## Surface energy, electron affinity, minimum direct gap and mean nearest-neighbour distance for a set of films that contain gallium

Below you will find 9 films that contain gallium, together with their surface energy, electron affinity, minimum direct gap and mean nearest-neighbour distance. These numbers were calculated using VASP 6.6.1 and PBEsol.

```
crystal            crystal structure    film  surface energy (J/m²)  electron affinity (eV)  minimum direct gap (eV)  mean nearest-neighbour distance (Å)
GaIn2SbAs2(11-20)               P3m1   4.3 Å                   0.38                     3.7                      1.5                               2.5436
GaAlSb2(11-20)                  P3m1   4.3 Å                   0.49                     3.9                      1.4                               2.6088
GaInAs2(11-20)                   R3m   8.3 Å                   0.55                     4.0                      1.0                               2.4878
Al2GaInP4(010)                    Cm   9.8 Å                   0.86                     4.5                      1.3                               2.3639
GaInN2(100)                   Pmn2_1  10.0 Å                   1.41                     4.7                      0.8                               1.9574
Ga3In2As4P(11-20)                R3m   6.1 Å                   0.66                     4.7                      0.6                               2.4494
AlGaO3(001)                     C2/m  22.2 Å                   1.32                     4.8                      1.9                               1.7988
Ga2SiGeO7(010)                    Cm  12.4 Å                   1.03                     4.9                      2.9                               1.7297
AlGa2AsP2(010)                  Imm2   5.9 Å                   0.90                     5.1                      0.6                               2.3661
```

The electron affinity ranges from 3.7 eV for GaIn2SbAs2(11-20) up to 5.1 eV for AlGa2AsP2(010). As a rule, crystals with a higher surface energy also have a larger electron affinity, though there are exceptions. Compared with AlGa2AsP2(010), GaInN2(100) has the higher surface energy (1.41 J/m² against 0.90 J/m²), yet its electron affinity of 4.7 eV is smaller than the 5.1 eV of AlGa2AsP2(010). Among the crystals in the table, 3 contain phosphorus. Their mean electron affinity is 4.8 eV, whereas the mean for the others is 4.3 eV.